Crystals of space group R3 that contain antimony, calculated volume per atom, formation energy and band gap

We calculated volume per atom, formation energy and band gap for 6 crystals of space group R3 that contain antimony with PBE. GPAW was used for all runs. The results are listed below.

```
crystal     volume per atom (Å³)  formation energy (eV/atom)  band gap (eV)
Ag6BiSbSe6                 25.81                      -0.145           0.70
NaLiNbSbS6                 25.42                      -0.731           0.58
AlIn6Sb7                   35.13                      -0.139           0.00
Li2NbSbS6                  20.15                      -0.640           0.22
In6SbAs4P                  29.87                      -0.213           0.00
Pt4Bi7Sb                   26.07                      -0.264           0.00
```

Of all crystals listed, AlIn6Sb7 has the highest formation energy (-0.139 eV/atom) and NaLiNbSbS6 the lowest (-0.731 eV/atom). Where the formation energy is higher, the volume per atom is mostly larger too. The tendency does not hold for Ag6BiSbSe6 and In6SbAs4P. Here Ag6BiSbSe6 has the higher formation energy, -0.145 eV/atom against -0.213 eV/atom, but a smaller volume per atom, 25.81 Å³ against 29.87 Å³.

With PBE, the calculated band gaps are usually below the measured ones. With PBE, volumes tend to be slightly too large. This makes the densities slightly too low.